## The mean nearest-neighbour distance and density of crystals of space group P3m1 that contain tin

Calculated values of the mean nearest-neighbour distance and density are given below for 6 crystals of space group P3m1 that contain tin. They were obtained with LDA, using CP2K 2026.2. The column of mean atomic masses is derived from the formulae and does not depend on the calculations.

```
crystal    mean atomic mass (u)  mean nearest-neighbour distance (Å)  density (g/cm³)
SiSnC2                     42.7                                 1.95            5.623
Si6GeSn                    45.0                                 2.37            3.512
ZrSnSe2S2                  72.0                                 2.59            5.262
Sn2C                       83.1                                 2.28            7.071
SiGe6Sn5                   88.1                                 2.49            5.615
SnPbSeS                   109.2                                 2.78            6.909
```

Of all entries, the mean nearest-neighbour distance of SnPbSeS is the largest, with 2.78 Å. The mean nearest-neighbour distance of SiSnC2 is the smallest, with 1.95 Å. In general, a higher mean atomic mass is accompanied by a larger mean nearest-neighbour distance, although the relation is not strict. The tendency does not hold for Sn2C and Si6GeSn. Here Sn2C has the higher mean atomic mass (83.1 u, against 45.0 u for Si6GeSn), but its mean nearest-neighbour distance, 2.28 Å, is smaller than the 2.37 Å found for Si6GeSn. With LDA, the calculated volumes usually fall slightly short of the measured values, which makes the densities slightly too high.